## Young's modulus, elastic constant C12 and density of crystals that contain gold

This table holds Young's modulus, elastic constant C12 and density of 7 crystals that contain gold. Each value is a SevenNet-0 result from SevenNet 0.13.0.

```
crystal                Young's modulus (GPa)  C12 (GPa)  density (g/cm³)
In2Au (antifluorite)                      24         40            9.464
AlGaAu (half-Heusler)                     29         80            8.488
Cu5Au3Sn8 (P-3m1)                         43         75            9.263
Na3AuO (Pm-3m)                            49         18            4.688
KAuSeO6 (P312)                            52         90            4.814
Gd2GaAu2P (P-6m2)                         56        134           10.435
Sr2GaAuO4 (P4/mmm)                       121        144            6.960
```

Sorting by elastic constant C12 brings out a trend. A higher elastic constant C12 generally means a higher Young's modulus. The tendency does not always hold. For AlGaAu, the elastic constant C12 is higher than for Na3AuO (80 GPa against 18 GPa), and still its Young's modulus is lower (29 GPa against 49 GPa).